# Calculated change in volume per atom, density of states near the Fermi level and distance to the site's neighbours of point defects in crystals that contain palladium

For 12 point defects in crystals that contain palladium, the table gives the change in volume per atom, density of states near the Fermi level and distance to the site's neighbours as calculated with PBEsol in the unnamed plane-wave code.

```
crystal      crystal structure                      defect  change in volume (%)  DOS within 0.4 eV of the Fermi level (states/eV per atom)  mean distance to neighbours (Å)
In3Pd2                   P-3m1                    11.1% Pb                 2.223                                                        0.3                             2.81
TiPd3                 P6_3/mmc  Co-doped, cell of 48 atoms                −0.608                                                        0.4                             2.68
Cu3Pd               Cu3Au type                     3.7% Au                 1.458                                                        0.4                             2.65
PdTe2                CdI2 type  Cu-doped, cell of 27 atoms                −0.258                                                        0.5                             2.69
Pd3Se4                I4_1/amd  Cl-doped, cell of 28 atoms                −0.009                                                        0.5                             2.57
PdSe2                     Pa-3                    12.5% Sb                 2.151                                                        0.5                             2.61
Pd4S                   P-42_1c   P-doped, cell of 40 atoms                −0.095                                                        0.6                             2.37
InPd3                   I4/mmm  Pt-doped, cell of 32 atoms                 0.114                                                        0.6                             2.81
MnFeNi4Pd2                  Pm                      25% Pt                 0.308                                                        0.8                             2.60
Fe6Co3Ni2Pd               Cmmm                    8.33% Ru                 0.251                                                        1.1                             2.51
V3Pd                     Pm-3n  Nb-doped, cell of 32 atoms                 1.171                                                        1.3                             2.81
NiPd                      C2/m                    5.56% Ag                 1.395                                                        1.4                             2.67
```

The highest density of states near the Fermi level belongs to NiPd with 5.56% Ag, with 1.4 states/eV per atom. At the other end, the density of states near the Fermi level of In3Pd2 with 11.1% Pb is lowest, with 0.3 states/eV per atom. The density of states near the Fermi level and the distance to the site's neighbours show no clear relation in this table.